## Computed change in volume per atom and distance to the site's neighbours of point defects in crystals that contain hydrogen

For 8 point defects in crystals that contain hydrogen, the table reports change in volume per atom and distance to the site's neighbours. All entries come from PBE+D3(BJ) calculations run in VASP.

\begin{tabular}{lrrrr}
\hline
crystal & crystal structure & defect & change in volume (\%) & mean distance to neighbours (Å) \\
\hline
CaH2O2 & P-3m1 & N-doped, cell of 30 atoms & 1.0 & 1.030 \\
H2O & I4\_1/amd & 6.25\% N & -0.7 & 1.041 \\
CuH2SO5 & P-1 & 5\% N & -0.2 & 1.576 \\
CdH2O2 & P-3m1 & F-doped, −1.6\% biaxial strain in the (0001) plane, cell of 30 atoms & 2.5 & 1.591 \\
AlHO2 & Cmc2\_1 & 12.5\% Si, +0.8\% biaxial strain in the (010) plane & 3.1 & 1.839 \\
LiH2N & P4\_2/ncm & 12.5\% Mn & 5.2 & 2.307 \\
Ga3P3H2 & R3m & Te-doped, cell of 32 atoms & 3.5 & 2.644 \\
SrH4O3 & Pmc2\_1 & Ba-doped, cell of 32 atoms & 3.7 & 3.022 \\
\hline
\end{tabular}

Among all entries, LiH2N with 12.5% Mn shows the largest change in volume per atom (5.2 %) and H2O with 6.25% N the smallest (−0.7 %). In general, a larger change in volume per atom goes with a larger distance to the site's neighbours in this table. For N-doped CaH2O2 (change in volume per atom 1.0 %, distance to the site's neighbours 1.030 Å) and H2O with 6.25% N (change in volume per atom −0.7 %, distance to the site's neighbours 1.041 Å), the tendency fails: the larger change in volume per atom belongs to N-doped CaH2O2, yet its distance to the site's neighbours is smaller.